Calculated work function and density of states near the Fermi level for films that contain titanium

Here are 11 films that contain titanium with their work function and density of states near the Fermi level. The values were calculated with WC, using Quantum ESPRESSO 7.5. For the crystal structures, a relaxation with another method, r2SCAN, was done first.

```
crystal        crystal structure    film  work function (eV)  DOS within 0.2 eV of the Fermi level (states/eV per atom)
TiGe2(010)                  Fddd  10.7 Å                 4.6                                                      0.523
TiVCN(110)                P4/mmm  10.4 Å                 3.8                                                      0.586
TiAu4(110)                  I4/m   9.1 Å                 5.0                                                      0.758
TiMoSi2(100)              Pmn2_1   7.9 Å                 4.4                                                      0.731
TiAlNi2(110)             Heusler   6.2 Å                 4.2                                                      0.628
TiAl2(001)              I4_1/amd   6.0 Å                 4.3                                                      0.433
TiMo(010)                   Cmmm   4.6 Å                 4.7                                                      1.295
Ti2Mo3(100)                 C2/m  12.7 Å                 3.5                                                      1.160
TiSb2(101)                I4/mcm  10.8 Å                 4.3                                                      0.660
TiCoSiGe(100)             Pmn2_1   5.7 Å                 4.5                                                      0.792
TiC(001)               rock salt   8.6 Å                 4.5                                                      0.163
```

In this table the work function and the density of states near the Fermi level show no clear relation to each other. Among the 3 crystals that contain molybdenum, the density of states near the Fermi level averages 1.062 states/eV per atom, while the other crystals average 0.568 states/eV per atom. The density of states near the Fermi level is highest for TiMo(010) (1.295 states/eV per atom) and lowest for TiC(001) (0.163 states/eV per atom).